The table below covers 17 point defects in crystals that contain sulfur and gives the maximum gap near the Fermi level and distance to the site's neighbours of each. PBE calculations in Quantum ESPRESSO supply every value.

| crystal | crystal structure | defect | max. gap near the Fermi level (eV) | mean distance to neighbours (Å) |
|---|---|---|---|---|
| MgCd5Te3S3 | Pm | 10% Al | 0.628 | 2.5962 |
| Al2HgS4 | spinel | 25% Co | 0.675 | 2.3319 |
| Pb2SeS | Pm | 12.5% As | 0.270 | 3.0070 |
| CdBiS2Br | C2/m | As-doped, cell of 30 atoms | 1.282 | 2.7579 |
| Zn2SeS | Pmn2_1 | 25% As | 1.011 | 2.4299 |
| MoTeS | – | 25% P, sheet | 0.329 | 2.4040 |
| ZnS | R3m | 16.7% Ga | 1.010 | 2.4939 |
| InAgS2 | I-42d | Mg-doped, cell of 32 atoms | 0.344 | 2.5075 |
| CuSbS2 | Pnma | 12.5% Zn | 0.621 | 2.3628 |
| Pb2TeS | R-3m | 14.3% As | 0.522 | 3.0343 |
| Zn6Te2SeS3 | P3m1 | Sb-doped, cell of 36 atoms | 0.483 | 2.5741 |
| CdS | wurtzite | In-doped, cell of 36 atoms | 0.968 | 2.5506 |
| LaCuSO | Cmme | 12.5% Mg, +0.5% biaxial strain in the (110) plane | 1.793 | 2.4346 |
| ZnCdSeS | R3m | 14.3% P | 0.742 | 2.3859 |
| Cd2SeS | P-4m2 | Cl-doped, cell of 32 atoms | 0.647 | 2.8553 |
| WS2 | – | Cl-doped, sheet, cell of 36 atoms | 1.633 | 2.5189 |
| MoS2 | – | 12.5% I, sheet | 1.077 | 2.8666 |

Pb2SeS with 12.5% As shows the smallest maximum gap near the Fermi level (0.270 eV), while LaCuSO with 12.5% Mg shows the largest (1.793 eV). The distance to the site's neighbours and the maximum gap near the Fermi level show no clear relation in this table. With distances to the site's neighbours of 2.5075 Å and 2.5189 Å, Mg-doped InAgS2 and Cl-doped WS2 are almost alike in this respect. Their maximum gaps near the Fermi level, 0.344 eV and 1.633 eV, are not.